# Density of states near the Fermi level and surface energy for a set of films with (110) faces

The table covers 8 films with (110) faces. Each row gives density of states near the Fermi level and surface energy as calculated with vdW-DF-cx, using SIESTA.

```
crystal      crystal structure    film  DOS within 0.2 eV of the Fermi level (states/eV per atom)  surface energy (J/m²)
Co3Ni(110)              P4/mmm   5.2 Å                                                       1.50                    3.4
V2MnCo(110)             P4/mmm   6.1 Å                                                       0.85                    3.1
PtRu(110)               P4/mmm   5.7 Å                                                       1.39                    3.1
NiPt(110)               P4/mmm   9.5 Å                                                       1.60                    2.8
MnNi(110)            CsCl type  10.3 Å                                                       0.63                    2.5
Al(110)                    fcc   8.5 Å                                                       0.55                    1.3
YBi(110)             rock salt  11.0 Å                                                       0.33                    1.2
GaBi(110)          zinc blende   6.7 Å                                                       0.13                    0.5
```

- On the whole, the density of states near the Fermi level rises with the surface energy: where the surface energy is higher, the density of states near the Fermi level tends to be higher too.
- V2MnCo(110) and NiPt(110) go against this: V2MnCo(110) has the higher surface energy (3.1 J/m² against 2.8 J/m²), yet its density of states near the Fermi level is lower, 0.85 states/eV per atom against 1.60 states/eV per atom.
- The mean surface energy is 2.9 J/m² among the crystals that contain nickel (there are 3) and 1.8 J/m² among the others.